This log entry collects the mean nearest-neighbour distance and density of 11 crystals of two elements, calculated at the PET-OMat-S level in UPET. For reference, the mean atomic mass is read off the formula rather than calculated.

| crystal | structure | mean nearest-neighbour distance (Å) | mean atomic mass (u) | density (g/cm³) |
|---|---|---|---|---|
| SrCa4 | I4/m | 3.9214 | 49.59 | 1.9 |
| K3As | Fm-3m | 3.5474 | 48.05 | 2.3 |
| SnSb | P6/mmm | 3.0896 | 120.23 | 6.9 |
| CuSn | R-3m | 2.7592 | 91.13 | 7.9 |
| CuRh | Pmmn | 2.6275 | 83.23 | 10.5 |
| Al3Cu2 | R-3m | 2.5826 | 41.61 | 4.9 |
| Fe4Pd3 | R-3m | 2.5589 | 77.52 | 9.4 |
| Co5Ru | C2/m | 2.4873 | 65.96 | 9.6 |
| SnF2 | rutile | 2.4101 | 52.24 | 4.4 |
| ZnS | R3m | 2.3588 | 48.72 | 4.0 |
| LiC | WC type | 2.1721 | 9.48 | 1.9 |

On the whole, density and mean atomic mass rise together. Where the density is higher, the mean atomic mass is mostly higher too. Not every pair follows the tendency. The density of Al3Cu2 is higher than that of SrCa4 (4.9 g/cm³ versus 1.9 g/cm³), while its mean atomic mass of 41.61 u is lower than the 49.59 u of SrCa4. Density of SrCa4 is below that of Al3Cu2 in spite of heavier atoms, because each atom of SrCa4 occupies more volume, 44.5 Å³ versus 14.2 Å³. A further pair goes against the trend as well. Compared with SnSb, Co5Ru has the higher density, 9.6 g/cm³ against 6.9 g/cm³, but its mean atomic mass, at 65.96 u, is lower than the 120.23 u of SnSb. SnSb is less dense than Co5Ru even though its atoms are heavier. The reason is that they take up more room, 28.9 Å³ per atom against 11.4 Å³.